## Calculated values of formation energy and density of states at the Fermi level for crystals of space group I4/mmm

The table below lists the formation energy and density of states at the Fermi level of 7 crystals of space group I4/mmm, as they were calculated with PBEsol in Quantum ESPRESSO.

| crystal | formation energy (eV/atom) | DOS at the Fermi level (states/eV per atom) |
|---|---|---|
| LaCo2P2 | −1.060 | 0.79 |
| Bi2TeO2 | −0.932 | 0.04 |
| LaCo2As2 | −0.757 | 0.50 |
| BaRu2As2 | −0.670 | 0.33 |
| BaNi2As2 | −0.667 | 0.74 |
| BaFe2As2 | −0.571 | 0.62 |
| LaCo2B2 | −0.497 | 0.44 |

The density of states at the Fermi level ranged from 0.04 states/eV per atom for Bi2TeO2 to 0.79 states/eV per atom for LaCo2P2. No clear relation between the formation energy and the density of states at the Fermi level appeared in this table. For BaRu2As2 and BaNi2As2, the formation energy was almost the same (−0.670 eV/atom and −0.667 eV/atom), while the density of states at the Fermi level was not (0.33 states/eV per atom and 0.74 states/eV per atom).